For 10 films that contain magnesium, I calculated the ionisation energy, band gap and electron affinity with PBEsol in SIESTA. The results are in the table below. The crystal structures had been relaxed beforehand with r2SCAN.

\begin{tabular}{lrrrrr}
\hline
crystal & crystal structure & film & ionisation energy (eV) & band gap (eV) & electron affinity (eV) \\
\hline
KMgNiIO6(11-20) & P312 & 5.2 Å & 5.74 & 0.15 & 5.6 \\
Mg4ZnO5(100) & C2/m & 17.2 Å & 4.04 & 0.28 & 3.8 \\
MgPbSeS(11-20) & P-6m2 & 5.9 Å & 4.93 & 0.60 & 4.3 \\
MgZn4O5(110) & I4/mmm & 8.5 Å & 4.75 & 1.34 & 3.4 \\
MgZnO2(11-20) & R3m & 6.5 Å & 5.45 & 2.18 & 3.3 \\
MgScGaO4(11-20) & R3m & 4.9 Å & 5.40 & 3.11 & 2.3 \\
MgH2(001) & rutile & 13.5 Å & 5.15 & 3.15 & 2.0 \\
MgZn4SeS4(11-20) & R3m & 3.9 Å & 5.90 & 3.16 & 2.7 \\
Mg5ZnO6(100) & C2/m & 12.7 Å & 4.94 & 3.46 & 1.5 \\
BaMgC2O6(11-20) & R-3m & 5.0 Å & 6.10 & 4.14 & 2.0 \\
\hline
\end{tabular}

The largest band gap belongs to BaMgC2O6(11-20) (4.14 eV), and the smallest band gap to KMgNiIO6(11-20) (0.15 eV). Crystals with a larger band gap tend, on the whole, to have a smaller electron affinity. An exception can be seen in MgPbSeS(11-20), whose band gap (0.60 eV) is larger than that of Mg4ZnO5(100) (0.28 eV), while its electron affinity (4.3 eV) is larger than that of Mg4ZnO5(100) (3.8 eV).